**Table of calculated change in volume per atom and distance to the site's neighbours for point defects in crystals that contain hafnium**

The change in volume per atom and distance to the site's neighbours reported here for 20 point defects in crystals that contain hafnium are calculated values. They were obtained with VASP 6.6.1, using r2SCAN.

```
crystal      crystal structure                      defect  change in volume (%)  mean distance to neighbours (Å)
Zr2HfCN2                  P3m1                       25% S                   7.8                           2.6684
HfTi3N2                   Amm2  As-doped, cell of 24 atoms                   6.2                           2.3911
SrHfB2C2                 P-3m1   O-doped, cell of 24 atoms                   5.2                           1.9863
ZrHfO4                  I4_1/a                     12.5% N                   2.1                           2.1457
HfTiO4                    Pmma  Nb-doped, cell of 24 atoms                   1.8                           2.0000
Hf2SnC                P6_3/mmc   S-doped, cell of 32 atoms                   1.7                           2.4421
Hf4N3                      R3m                      25% Zr                   1.3                           2.2603
HfTaNbC3                  P3m1  Zr-doped, cell of 24 atoms                   1.2                           2.2950
Hf2Pd                   I4/mmm                      25% Zr                   1.1                           3.1442
Hf2Ti3CN4                 I4mm                      25% Zr                   0.6                           2.2363
HfNb2Mo3N6               P-6m2                     16.7% C                   0.3                           2.1808
Hf4CoIr3Sb4              P-43m  Sn-doped, cell of 24 atoms                   0.3                           2.9538
ZrHf2Al                   Pmm2  Sc-doped, cell of 32 atoms                   0.2                           3.1161
Hf2Ta2VC5                  R3m                     6.67% N                  -0.3                           2.2918
SrHfO3                  I4/mcm                    12.5% Ta                  -0.4                           2.0260
BaSrHfTiO6               F-43m  La-doped, cell of 40 atoms                  -0.5                           2.7727
ZrHfTiN3                  P3m1                      25% Sc                  -0.5                           2.2566
Hf3TiN4                   Cmmm                     16.7% W                  -1.6                           2.2472
Hf2CN                       Pm                     8.33% V                  -1.7                           2.2812
HfSn3O8                   Cmmm  Al-doped, cell of 24 atoms                  -2.8                           1.9464
```

With 3.1442 Å, Hf2Pd with 25% Zr has the largest distance to the site's neighbours of all crystals in the table, whereas the distance to the site's neighbours of Al-doped HfSn3O8 is smallest, at 1.9464 Å. No clear relation between the change in volume per atom and the distance to the site's neighbours is apparent in this table.